Calculations with rev-vdW-DF2 in CP2K provide the minimum direct gaps of the 13 crystals that contain tin compiled below. The crystal structures had been relaxed beforehand with r2SCAN. The mean atomic mass requires no calculation, since it is fixed by the chemical formula.

| crystal | mean atomic mass (u) | minimum direct gap (eV) |
|---|---|---|
| Si3SnO8 (P2/m) | 27.6 | 3.033 |
| ZnAl2SnN4 (Pm) | 36.8 | 1.003 |
| Y4Ti3SnO14 (R-3m) | 38.3 | 3.063 |
| Si3Sn3N8 (R3) | 39.5 | 1.586 |
| In2Sn2O7 (Fd-3m) | 52.6 | 0.569 |
| NaLiSn4Cl10 (I422) | 53.7 | 2.880 |
| GeSnC2 (Cm) | 53.8 | 2.192 |
| KLiSn4Cl10 (I422) | 54.7 | 2.951 |
| HfSn3O8 (C222) | 55.2 | 2.486 |
| Ba2ZrSnO6 (Fm-3m) | 58.1 | 4.097 |
| Sn3N4 (P6_3/m) | 58.9 | 0.277 |
| SnC (P6_3mc) | 65.4 | 1.481 |
| ZnSnPbSe4 (I-4) | 101.0 | 1.162 |

Sorting the crystals by mean atomic mass does not produce any clear ordering in minimum direct gap. For Ba2ZrSnO6 and Sn3N4, the mean atomic mass is almost the same (58.1 u versus 58.9 u), whereas the minimum direct gap differs distinctly (4.097 eV versus 0.277 eV). The minimum direct gap ranges from 0.277 eV for Sn3N4 to 4.097 eV for Ba2ZrSnO6.